The numbers below are calculated, not measured: minimum direct gap, electron affinity and surface energy for 11 films that contain bromine, obtained with PBE in Quantum ESPRESSO.

| crystal | crystal structure | film | minimum direct gap (eV) | electron affinity (eV) | surface energy (J/m²) |
|---|---|---|---|---|---|
| K6BrCl5(110) | P2/m | 11.8 Å | 3.342 | 1.9 | 0.37 |
| K2BrCl(11-20) | R-3m | 4.6 Å | 4.213 | 1.7 | 0.20 |
| Li2AgBr3(010) | C2/m | 12.0 Å | 2.630 | 3.4 | 0.20 |
| Cs2BrCl(010) | C2/m | 7.7 Å | 3.602 | 1.5 | 0.18 |
| K2IBr(110) | P4/mmm | 8.9 Å | 3.240 | 2.0 | 0.12 |
| KBr(001) | rock salt | 6.7 Å | 4.376 | 1.7 | 0.10 |
| Cu3I2Br(100) | Imm2 | 8.5 Å | 1.477 | 3.3 | 0.06 |
| Cs2SnI4Br2(101) | I4/mmm | 6.8 Å | 0.835 | 4.9 | 0.04 |
| Hg2PBr(11-20) | R3m | 6.5 Å | 1.861 | 3.9 | 0.04 |
| Ag2IBr(100) | P4/nmm | 8.6 Å | 1.454 | 4.3 | -0.05 |
| Cu3Ag2BrCl4(11-20) | R3m | 5.9 Å | 1.431 | 4.2 | -0.06 |

As a rough rule, crystals with a higher surface energy here also tend to have a larger minimum direct gap, though not in every case. Compare Li2AgBr3(010) with KBr(001). Although Li2AgBr3(010) has the higher surface energy, 0.20 J/m² against 0.10 J/m², its minimum direct gap of 2.630 eV is smaller than that of KBr(001), 4.376 eV.

Splitting the table helps here: 4 crystals contain potassium, with a mean surface energy of 0.20 J/m², while the others average 0.06 J/m². The surface energy ranges from -0.06 J/m² for Cu3Ag2BrCl4(11-20) up to 0.37 J/m² for K6BrCl5(110).